# Calculated band gap and formation energy of crystals of space group Amm2 that contain tin

None of the numbers below were measured. The band gap and formation energy of these 8 crystals of space group Amm2 that contain tin were calculated with LDA in VASP. The mean atomic mass is not a calculated result. It follows directly from each crystal's formula.

```
crystal      mean atomic mass (u)  band gap (eV)  formation energy (eV/atom)
CaSnO3                      41.36           1.69                      -2.498
SnH5CI3N2                   45.37           0.29                      -0.577
Ba2Ge5Sn                    94.56           0.00                      -0.420
Hf3SnO8                     65.18           3.06                      -3.459
Sr2TiSnO6                   43.78           2.25                      -3.089
Cu3Au3Sn2                  127.37           0.00                      -0.014
TiNiSn                      75.09           0.00                      -0.222
In3Au2Pd2Sn                133.74           0.00                      -0.353
```

Split the table in two. The 3 crystals that contain oxygen average 2.33 eV in band gap, the others 0.06 eV. Look down the table and a trend appears: crystals whose formation energy is higher usually have a band gap that is smaller.